# Calculated layer spacing and band gap for sheets that contain sulfur

For 9 sheets that contain sulfur, layer spacing and band gap were calculated with PBEsol+D3 in SIESTA. The table sums up what came out.

| crystal | form | layer spacing (Å) | band gap (eV) |
|---|---|---|---|
| Sn4Te3SeS4 | 2 layers | 5.99 | 0.00 |
| SiPbCS | 2 layers | 7.86 | 0.31 |
| SnS2 | 3 layers | 5.57 | 1.17 |
| In4Se3S | 2 layers | 8.27 | 1.17 |
| In3Se2S | 2 layers | 8.09 | 1.18 |
| Al2SeS | 3 layers | 7.98 | 1.42 |
| Ga2SeS | parallel, S over Ga | 7.67 | 1.73 |
| InS | 2 layers | 4.27 | 1.89 |
| Ga4SeS3 | 2 layers | 7.66 | 1.96 |

In4Se3S comes out on top for layer spacing with 8.27 Å, while InS sits at the bottom with 4.27 Å. We could not find any clear link between layer spacing and band gap in these results. Although SiPbCS and Al2SeS nearly match in layer spacing, at 7.86 Å and 7.98 Å, they are well apart in band gap, at 0.31 eV and 1.42 eV.